The following table gives the volume per atom and density of 7 crystals that contain indium, as calculated with PBE in GPAW. The column for the mean atomic mass was determined by the formula of each compound, not by the calculations.

\begin{tabular}{lrrr}
\hline
crystal & volume per atom (Å³) & density (g/cm³) & mean atomic mass (u) \\
\hline
YAl2InN4 (P3m1) & 13.81 & 4.71 & 39.2 \\
AlIn2BN4 (P3m1) & 12.07 & 5.56 & 40.4 \\
Y2AlInO6 (R3) & 12.61 & 5.47 & 41.6 \\
ZnIn2GeO6 (P-6m2) & 12.45 & 6.18 & 46.4 \\
In2AgS4 (I4/mmm) & 23.55 & 4.69 & 66.5 \\
LiMg2In2Pd3 (P-4m2) & 17.24 & 7.28 & 75.6 \\
InCuTe2 (I-42d) & 31.09 & 5.79 & 108.4 \\
\hline
\end{tabular}

Crystals with a higher mean atomic mass generally also had a larger volume per atom. An exception to this tendency was ZnIn2GeO6: its mean atomic mass was higher than that of YAl2InN4 (46.4 u against 39.2 u), yet its volume per atom was smaller (12.45 Å³ against 13.81 Å³). The 3 crystals that contain aluminium had a mean volume per atom of 12.83 Å³, against 21.08 Å³ for the others.

As is usual for PBE, volumes came out slightly large and densities therefore slightly low.